### Data on point defects in crystals that contain germanium: maximum gap near the Fermi level, change in volume per atom and distance to the site's neighbours

The values in this table are calculated maximum gap near the Fermi level, change in volume per atom and distance to the site's neighbours for 6 point defects in crystals that contain germanium, obtained with PBE as implemented in GPAW 26.7.0.

| crystal | crystal structure | defect | max. gap near the Fermi level (eV) | change in volume (%) | mean distance to neighbours (Å) |
|---|---|---|---|---|---|
| Ge3N4 | I-43d | S-doped, cell of 28 atoms | 0.851 | 5.48 | 2.27 |
| MgZnGe2O6 | R3 | In-doped, cell of 40 atoms | 2.260 | 3.44 | 2.20 |
| TiPtGe | half-Heusler | In-doped, cell of 24 atoms | 0.736 | 1.73 | 2.68 |
| SiGe | C2/c | Ga-doped, cell of 32 atoms | 0.468 | 0.66 | 2.45 |
| TiGeSn2Se8 | P-4 | In-doped, cell of 24 atoms | 0.939 | −1.94 | 2.63 |
| Ge | P4_32_12 | B-doped, cell of 24 atoms | 0.301 | −3.55 | 2.16 |

At 2.68 Å, the distance to the site's neighbours of In-doped TiPtGe is the largest in the table. The smallest is that of B-doped Ge, at 2.16 Å. Within this table, the distance to the site's neighbours does not follow the maximum gap near the Fermi level in any clear way.